Calculated values of density of states near the Fermi level and work function are reported here for 8 films that contain germanium. They were obtained with VASP 6.6.1 at the r2SCAN+rVV10 level. The atomic positions and cell parameters used were those obtained from a previous PBEsol relaxation.

\begin{tabular}{lrrrr}
\hline
crystal & crystal structure & film & DOS within 0.2 eV of the Fermi level (states/eV per atom) & work function (eV) \\
\hline
HfTiGe2(010) & Amm2 & 7.6 Å & 0.677 & 3.94 \\
TiGe2(001) & Fddd & 8.7 Å & 0.851 & 4.14 \\
NbGe2(0001) & P6\_222 & 6.8 Å & 0.733 & 4.26 \\
Ta3Si5Ge(001) & – & 13 Å, Si at the surface & 0.604 & 4.28 \\
TaGe2(0001) & P6\_222 & 4.5 Å & 0.524 & 4.29 \\
WGe2(001) & I4/mmm & 8.2 Å & 0.564 & 4.71 \\
NbWSi2Ge2(010) & Cm & 8.2 Å & 0.559 & 4.76 \\
Ge3C(10-10) & P6\_3mc & 12.5 Å & 0.243 & 4.93 \\
\hline
\end{tabular}

Across the table, the density of states near the Fermi level is highest for TiGe2(001) (0.851 states/eV per atom) and lowest for Ge3C(10-10) (0.243 states/eV per atom). Crystals with a higher density of states near the Fermi level generally have a smaller work function, although the trend is not without exceptions. The trend does not hold for TiGe2(001) and HfTiGe2(010). The density of states near the Fermi level is higher for TiGe2(001) (0.851 states/eV per atom) than for HfTiGe2(010) (0.677 states/eV per atom), but the work function of TiGe2(001), 4.14 eV, is larger than the 3.94 eV of HfTiGe2(010).